Table of change in volume per atom and distance to the site's neighbours for point defects in crystals that contain tin

The change in volume per atom and distance to the site's neighbours of 15 point defects in crystals that contain tin were calculated with SevenNet-l3i5, using SevenNet 0.13.0, and are collected in the table.

```
crystal	crystal structure	defect	change in volume (%)	mean distance to neighbours (Å)
CdCu2SnS4	I-42m	Pb-doped, cell of 32 atoms	1.057	2.6060
TaSnS2	P6_3/mmc	I-doped, cell of 32 atoms	2.847	2.8111
Ag12Sn3Sb	Pmm2	8.33% Mg	0.768	3.0387
Nb3Sn	Pm-3n	Pb-doped, cell of 32 atoms	0.284	3.0097
Si2Ge3Sn	I-4m2	In-doped, cell of 30 atoms	-0.034	2.6513
Zr3Sn	Pm-3n	12.5% Ge	-1.310	3.0671
SnSiO4	Cmmm	Cl-doped, cell of 24 atoms	6.617	2.1717
Si3Sn3N8	Pm	B-doped, cell of 28 atoms	-2.081	1.6449
Si3Ge3Sn2	Cm	25% Ga	-2.464	2.4890
SiSn3O8	Cmmm	F-doped, cell of 24 atoms	3.587	2.1966
CdAg2SnSe2S2	Fmm2	12.5% Zn	-0.956	2.4617
Au5Sn	R32	V-doped, cell of 24 atoms	-2.569	2.8950
Li8SnO6	R-3	6.25% Pb	9.617	2.4156
MgCdSn2O6	R3	12.5% Al	-1.839	1.9866
TaSi2SnC2	Imm2	10% N	0.260	1.8990
```

No consistent trend connects the change in volume per atom with the distance to the site's neighbours in the table. Averaged over the 4 crystals that contain oxygen, the change in volume per atom is 4.495 %, against -0.382 % for the rest. At 9.617 %, the change in volume per atom of Li8SnO6 with 6.25% Pb is the largest in the table. That of V-doped Au5Sn, -2.569 %, is the smallest.